This table covers mean nearest-neighbour distance and band gap for 10 sheets that contain zinc. The numbers come from calculations. They were run in SIESTA with AM05.

```
crystal     mean nearest-neighbour distance (Å)  band gap (eV)
ZnGeO2                                   2.0128          1.817
Zn4Ge3PbO8                               2.0246          1.935
Zn2GePbO4                                2.0499          2.001
Zn4GePb3O8                               2.0669          2.059
ZnPbO2                                   2.0960          2.084
ZnCd3F8                                  2.1657          4.021
ZnCl2                                    2.4752          4.954
ZnCd3Cl8                                 2.5646          4.303
ZnCd3Br8                                 2.7143          3.629
ZnCd3I8                                  2.9277          2.454
```

- A larger band gap mostly goes with a larger mean nearest-neighbour distance. The link is not strict.
- ZnCl2 and ZnCd3I8 break this trend. ZnCl2 has the larger band gap of the two, 4.954 eV against 2.454 eV. Yet its mean nearest-neighbour distance is smaller: 2.4752 Å against 2.9277 Å.
- ZnCd3I8 has the largest mean nearest-neighbour distance in the table, at 2.9277 Å. ZnGeO2 has the smallest, at 2.0128 Å.